For 9 crystals of space group Pm-3m, the volume per atom, formation energy and density were calculated with AM05, using VASP 6.6.1. The values are collected below. The column for mean atomic mass is taken from the formula alone.

| crystal | mean atomic mass (u) | volume per atom (Å³) | formation energy (eV/atom) | density (g/cm³) |
|---|---|---|---|---|
| CoPd3Si8 | 50.24 | 14.729 | -0.39 | 5.66 |
| TiPd3Si8 | 49.32 | 16.142 | -0.21 | 5.07 |
| Sn3PbSe4 | 109.90 | 27.014 | -0.44 | 6.76 |
| AlIn3Se4 | 85.92 | 23.638 | -0.37 | 6.04 |
| TiCr3N4 | 32.49 | 8.719 | -0.74 | 6.19 |
| Pd3PtSi8 | 61.59 | 15.784 | -0.35 | 6.48 |
| NiPd3Si8 | 50.22 | 15.066 | -0.34 | 5.54 |
| Zr3TaC4 | 62.83 | 12.159 | -0.85 | 8.58 |
| TaV3C4 | 47.73 | 9.397 | -0.48 | 8.43 |

The volume per atom is largest for Sn3PbSe4 (27.014 Å³) and smallest for TiCr3N4 (8.719 Å³). On the whole, the mean atomic mass rises with the volume per atom: where the volume per atom is larger, the mean atomic mass tends to be higher too. TiPd3Si8 and Zr3TaC4 go the other way. Although the volume per atom of TiPd3Si8 is larger (16.142 Å³ versus 12.159 Å³), its mean atomic mass of 49.32 u is lower than the 62.83 u found for Zr3TaC4.